### A table of band gaps for crystals of space group Pnnm

For 7 crystals of space group Pnnm, the table gives the band gaps. These are calculated values, obtained with PBE in SIESTA 5.4.2. Unlike the other columns, the mean atomic mass is taken from the formula rather than calculated.

| crystal | band gap (eV) | mean atomic mass (u) |
|---|---|---|
| CaF2 | 6.7 | 26.02 |
| CaCl2 | 5.4 | 36.99 |
| CaBr2 | 4.6 | 66.63 |
| FeS2 | 0.8 | 39.99 |
| TaMoN2 | 0.0 | 76.23 |
| RhS2 | 0.0 | 55.68 |
| NiCuGe2 | 0.0 | 66.87 |

Along CaF2 6.7 eV, CaCl2 5.4 eV, CaBr2 4.6 eV, where one element moves down its group and the rest stays the same, the band gap goes down at every step. Crystals with a higher mean atomic mass mostly have a smaller band gap, though the trend is not strict. Compare CaBr2 and FeS2. The mean atomic mass is higher for CaBr2 (66.63 u against 39.99 u), but the band gap of CaBr2 is larger (4.6 eV against 0.8 eV), contrary to the trend. For CaBr2 and NiCuGe2, the mean atomic mass hardly differs (66.63 u against 66.87 u), whereas the band gap does (4.6 eV against 0.0 eV). If we split the table, the 3 crystals that contain calcium come to a mean band gap of 5.6 eV, compared with 0.2 eV for the remaining ones.